**Table of mean nearest-neighbour distance and density for crystals of space group P4/mmm**

We calculated the mean nearest-neighbour distance and density of 16 crystals of space group P4/mmm with r2SCAN in VASP 6.6.1. The table collects the results. Mean atomic masses are taken from the formulas, not from the calculations.

| crystal | mean atomic mass (u) | mean nearest-neighbour distance (Å) | density (g/cm³) |
|---|---|---|---|
| ScAlN2 | 25 | 2.16 | 4.128 |
| LiAgF2 | 38 | 2.35 | 4.865 |
| MgPbF6 | 43 | 2.06 | 4.056 |
| CoSiGe | 53 | 2.35 | 6.537 |
| LaZnO2 | 59 | 2.18 | 7.069 |
| NbTeF2 | 65 | 2.20 | 4.790 |
| VWC2 | 65 | 2.13 | 11.001 |
| Ba2InBiO6 | 69 | 2.27 | 7.532 |
| Sr2SeS | 72 | 3.08 | 4.055 |
| Ti2NbRu3 | 82 | 2.67 | 9.151 |
| CeGa6Pd | 83 | 2.60 | 7.489 |
| CuSn | 91 | 2.91 | 8.224 |
| NbMo3 | 95 | 2.75 | 9.708 |
| LaGaBi2Br3 | 124 | 2.98 | 6.000 |
| SrCaPb6 | 171 | 3.46 | 9.270 |
| AuBi3 | 206 | 2.88 | 11.021 |

Of all entries, SrCaPb6 has the largest mean nearest-neighbour distance and MgPbF6 the smallest mean nearest-neighbour distance, with 3.46 Å and 2.06 Å. As a tendency, a higher mean atomic mass is found together with a larger mean nearest-neighbour distance.

LiAgF2 runs against this tendency: its mean nearest-neighbour distance is larger than that of VWC2 (2.35 Å vs. 2.13 Å), but its mean atomic mass is lower (38 u vs. 65 u). Likewise, Sr2SeS has a larger mean nearest-neighbour distance than NbMo3 (3.08 Å vs. 2.75 Å) but a lower mean atomic mass (72 u vs. 95 u). A pair with similar mean nearest-neighbour distance but clearly different mean atomic mass is CuSn (2.91 Å, 91 u) and AuBi3 (2.88 Å, 206 u).